### Sheets that contain chromium: calculated ionisation energy and maximum atomic spin moment

The ionisation energy and maximum atomic spin moment given here for 7 sheets that contain chromium were obtained by calculation, with HSE06 as the method and VASP 6.6.1 as the code. The structures used here were relaxed beforehand with rev-vdW-DF2, a separate method from the one used for the properties.

\begin{tabular}{lrrr}
\hline
crystal & form & ionisation energy (eV) & max. spin moment of an atom (μB) \\
\hline
CrCl3 & 2 layers & 8.39 & 3.00 \\
CrClO & single layer & 7.61 & 2.91 \\
CrBr3 & single layer & 7.51 & 3.10 \\
CrSBr & single layer & 7.01 & 3.09 \\
CrPS4 & single layer & 6.62 & 3.05 \\
CrPSe4 & single layer & 6.01 & 3.15 \\
CrSiTe3 & 2 layers & 5.35 & 3.41 \\
\hline
\end{tabular}

As a broad tendency, the crystals with a higher ionisation energy are the ones with a smaller maximum atomic spin moment, though not in every case. Not every pair fits the tendency. The ionisation energy of CrBr3 (7.51 eV) is higher than that of CrPS4 (6.62 eV), but the maximum atomic spin moment of CrBr3, 3.10 μB, is larger than the 3.05 μB found for CrPS4. Looking at the maximum atomic spin moment column, CrSiTe3 stands at the top with 3.41 μB, whereas CrClO, at 2.91 μB, has the smallest maximum atomic spin moment of the table.